Listed below are 16 crystals of two elements with their elastic constant C44 and Young's modulus, calculated in the unnamed plane-wave code at the PBE+D3(BJ) level.

```
crystal	structure	C44 (GPa)	Young's modulus (GPa)
BP	R-3m	145	371.48
Si3As4	P-43m	53	104.99
NbS2	CdI2 type	24	96.83
NbSe2	CdI2 type	25	90.30
TiS2	CdI2 type	21	84.84
TiSe2	CdI2 type	23	76.28
SnS2	CdI2 type	11	56.61
GaSe	R3m	10	48.26
GaSe	P6_3mc	10	47.47
GaSe	P6_3/mmc	9	46.83
InS	R3m	11	42.38
InS	P6_3/mmc	10	40.85
InTe	R3m	11	34.40
CdCl2	R-3m	6	25.31
AsF5	I4/m	8	25.30
CaCl2	CdI2 type	5	23.66
```

The Young's modulus is highest for BP, at 371.48 GPa, and lowest for CaCl2, at 23.66 GPa. Crystals with a higher Young's modulus tend to have a higher elastic constant C44. Compared with InS (R3m), GaSe (R3m) has a higher Young's modulus (48.26 GPa against 42.38 GPa) but an elastic constant C44 that is lower (10 GPa against 11 GPa). This pair runs against the tendency.